Films that contain tantalum and their calculated surface energy and mean nearest-neighbour distance

For 10 films that contain tantalum, we calculated the surface energy and mean nearest-neighbour distance with MACE-MPA-0, using MACE. The results are collected in the table below.

| crystal | crystal structure | film | surface energy (J/m²) | mean nearest-neighbour distance (Å) |
|---|---|---|---|---|
| TaMo(010) | Cmmm | 11.6 Å | 2.7 | 2.748 |
| Mg2TaPt3(110) | P4/mmm | 8.1 Å | 1.6 | 2.740 |
| Ta2RuW(110) | P4/mmm | 9.0 Å | 2.7 | 2.707 |
| TiTaAl6(010) | C2/m | 7.6 Å | 1.9 | 2.668 |
| TaAl5Rh4(110) | P4/mmm | 4.2 Å | 1.9 | 2.559 |
| LiTaO3(0001) | R-3 | 9.7 Å | 0.3 | 1.949 |
| Li2TaNbO6(11-20) | R-3 | 7.7 Å | 1.0 | 1.945 |
| TiTa2NbO8(010) | Imm2 | 6.9 Å | 0.7 | 1.929 |
| TaSiC2(11-20) | P3m1 | 6.4 Å | 1.7 | 1.876 |
| LaTaSi2O8(100) | I-4m2 | 10.4 Å | 0.4 | 1.743 |

Although the mean nearest-neighbour distance of TaMo(010) (2.748 Å) is close to that of Mg2TaPt3(110) (2.740 Å), their surface energies differ clearly, at 2.7 J/m² and 1.6 J/m². A larger mean nearest-neighbour distance is mostly accompanied by a higher surface energy in this set, though not in every case. LiTaO3(0001) runs against this trend. Its mean nearest-neighbour distance is larger than that of TaSiC2(11-20) (1.949 Å against 1.876 Å), yet its surface energy is lower (0.3 J/m² against 1.7 J/m²).